The table lists 9 crystals of the Cu3Au type. For each, it gives the Debye temperature, lattice parameter a and formation energy. The values were calculated with SevenNet-l3i5 in SevenNet 0.13.0.

| crystal | elastic Debye temperature (K) | a (Å) | formation energy (eV/atom) |
|---|---|---|---|
| MnAu3 | 156.05 | 4.07 | −0.0078 |
| CuAu3 | 157.97 | 4.05 | −0.0156 |
| Sc3Tl | 211.15 | 4.52 | −0.2203 |
| TiPt3 | 277.40 | 3.95 | −0.8715 |
| TiZn3 | 314.88 | 3.93 | −0.2249 |
| ZrAl3 | 333.10 | 4.11 | −0.4977 |
| VZn3 | 340.91 | 3.83 | −0.0497 |
| VPd3 | 343.81 | 3.91 | −0.2291 |
| TiNi3 | 448.97 | 3.61 | −0.4788 |

Debye temperature and lattice parameter a tended to move in opposite directions. A higher Debye temperature usually came with a smaller lattice parameter a. An exception appeared with Sc3Tl. Its Debye temperature of 211.15 K exceeded the 156.05 K of MnAu3. Its lattice parameter a of 4.52 Å was nonetheless larger than that of MnAu3, which was 4.07 Å. ZrAl3 and CuAu3 also broke the trend. The Debye temperature of ZrAl3 was 333.10 K, and that of CuAu3 was 157.97 K. So ZrAl3 had the higher Debye temperature. Even so, its lattice parameter a of 4.11 Å was larger than the 4.05 Å of CuAu3. Among the crystals that contain titanium, 3 in all, the Debye temperature averaged 347.08 K. The remaining crystals averaged 257.17 K.